The table lists the density, mean nearest-neighbour distance and effective hole mass of 15 crystals that contain tin, calculated with PBEsol in VASP 6.6.1.

| crystal | density (g/cm³) | mean nearest-neighbour distance (Å) | hole mass (mₑ) |
|---|---|---|---|
| KSnAs (P6_3mc) | 4.162 | 2.903 | 0.3 |
| BaZr2SnO6 (Amm2) | 6.084 | 2.133 | 2.9 |
| Si5Sn3 (P-43m) | 4.119 | 2.468 | 0.2 |
| PtSn3Se2S6 (R-3m) | 5.322 | 2.486 | 0.7 |
| HfSnO3 (I4/m) | 7.148 | 1.989 | 1.1 |
| SiSn2C3 (Cmc2_1) | 6.058 | 1.983 | 0.5 |
| HfSnO4 (Pmmm) | 8.131 | 2.073 | 1.7 |
| ZnCdSnO4 (Pmc2_1) | 7.168 | 2.066 | 2.1 |
| KScSn2O6 (P4/mmm) | 5.418 | 2.153 | 1.5 |
| HfSiGeSnO8 (Pm) | 6.982 | 1.902 | 1.7 |
| HfAl2SnO6 (R3) | 7.010 | 1.962 | 1.2 |
| HfSi2Ge3Sn2O16 (Pmm2) | 6.491 | 1.858 | 1.5 |
| CaSnS2 (R-3m) | 3.937 | 2.846 | 0.3 |
| CsSnBr2Cl (Pmmm) | 4.182 | 3.048 | 0.4 |
| Cd2SiSnP4 (I-4) | 4.481 | 2.362 | 0.3 |

Of the crystals listed, HfSnO4 had the highest density (8.131 g/cm³) and CaSnS2 the lowest (3.937 g/cm³). The density tended to rise with the effective hole mass.

Against this tendency, the effective hole mass of BaZr2SnO6 (2.9 mₑ) exceeded that of HfSnO3 (1.1 mₑ), while the density of BaZr2SnO6, at 6.084 g/cm³, was lower than that of HfSnO3, at 7.148 g/cm³. Grouping the crystals showed a mean density of 6.804 g/cm³ for the 8 that contain oxygen, against 4.609 g/cm³ for all others.